The table below lists the band gap and formation energy of 16 crystals that contain caesium, all calculated with PBEsol in GPAW.

| crystal | structure | band gap (eV) | formation energy (eV/atom) |
|---|---|---|---|
| CsRbW4S12 | F-43m | 0.00 | -0.45 |
| Cs4Si3Se3 | Fmm2 | 0.00 | -0.50 |
| CsMn2P2 | I4/mmm | 0.00 | -0.51 |
| CsRbCu2S4 | Amm2 | 0.79 | -0.58 |
| Cs4Sn3S3 | Fmm2 | 0.00 | -0.64 |
| CsRb3Se6 | Cm | 0.68 | -0.81 |
| Cs2SiPbO4 | P-3m1 | 0.00 | -1.09 |
| Cs2GePbBr6 | Fm-3m | 0.84 | -1.34 |
| CsKSnCl6 | P4_2/mmc | 2.47 | -1.57 |
| Cs2ZnCl4 | P2_1/m | 4.54 | -1.76 |
| CsLuSeS | P2_1/m | 1.62 | -1.76 |
| Cs2CuAsF6 | P4/mmm | 0.00 | -2.09 |
| Cs4Ni3HgF12 | R-3m | 0.67 | -2.11 |
| Cs2NaGaF6 | Fm-3m | 6.06 | -2.82 |
| CsLaTi2O6 | P4/mmm | 1.64 | -3.01 |
| CsRbMg2F6 | P4/mmm | 7.01 | -3.23 |

There is a rough trend that the formation energy is lower where the band gap is larger. CsRbCu2S4 and Cs2CuAsF6 go the other way. Although the band gap of CsRbCu2S4 (0.79 eV) is larger than that of Cs2CuAsF6 (0.00 eV), the formation energy of CsRbCu2S4 (-0.58 eV/atom) is higher than that of Cs2CuAsF6 (-2.09 eV/atom).

These results don't settle whether each crystal can be made. Some of them have only ever existed on paper.